Minimum direct gaps calculated for crystals of space group Pnma

The table lists the minimum direct gaps of 15 crystals of space group Pnma, calculated with HSE06@PBE in GPAW. Before these calculations, all structures had been relaxed with rev-vdW-DF2. The mean atomic mass is not a calculated result but follows directly from the formula.

```
crystal	mean atomic mass (u)	minimum direct gap (eV)
GeF2	36.9	5.6
CdGeO2	54.3	2.9
MgGeO2	32.2	2.0
PbBr2	122.3	3.4
PbF2	81.7	5.8
SnCl2	63.2	4.2
GePbO2	78.0	3.0
ZnGeO2	42.5	2.1
Y2Se3	82.9	1.2
SnSO4	35.8	5.3
BePbF4	48.7	6.6
MoO3	36.0	4.3
GeSnO2	55.8	3.3
SnBr2	92.8	3.1
PbHClO	64.9	4.4
```

Of the crystals listed, BePbF4 has the largest minimum direct gap (6.6 eV) and Y2Se3 the smallest (1.2 eV). In this table, the minimum direct gap and the mean atomic mass show no clear relation. The mean minimum direct gap is 6.0 eV for the 3 crystals that contain fluorine and 3.3 eV for all others.